## Aluminium-doped crystals: maximum gap near the Fermi level and substitution energy

Listed are 9 aluminium-doped crystals. For each, maximum gap near the Fermi level and substitution energy were calculated with PBE, using ABINIT.

| crystal | crystal structure | defect | max. gap near the Fermi level (eV) | substitution energy (eV) |
|---|---|---|---|---|
| Si3N4 | P31c | Al-doped, cell of 28 atoms | 4.613 | 1.41 |
| Ga2InN3 | R3 | Al-doped, cell of 24 atoms | 1.053 | -3.27 |
| MgZn2O3 | Cm | Al-doped, cell of 36 atoms | 1.382 | -2.70 |
| BN | wurtzite | Al-doped, cell of 48 atoms | 5.181 | 2.16 |
| SiC | P6_3mc | Al-doped, cell of 48 atoms | 1.868 | 1.63 |
| Si5SnC6 | P3m1 | Al-doped, cell of 36 atoms | 1.183 | 1.14 |
| Zn2HgS3 | P6_3mc | Al-doped, cell of 36 atoms | 0.448 | -1.49 |
| ScInN2 | R-3m | Al-doped, cell of 28 atoms | 1.798 | 2.13 |
| BeBr2 | P3_121 | Al-doped, cell of 27 atoms | 2.263 | 1.37 |

In most cases, the larger the maximum gap near the Fermi level, the higher the substitution energy. Al-doped Si3N4 departs from the tendency relative to Al-doped ScInN2: maximum gap near the Fermi level 4.613 eV against 1.798 eV, substitution energy 1.41 eV against 2.13 eV. Its substitution energy is thus lower although its maximum gap near the Fermi level is larger.

The defects are neutral. Their energies refer to atoms exchanged with the pure elements.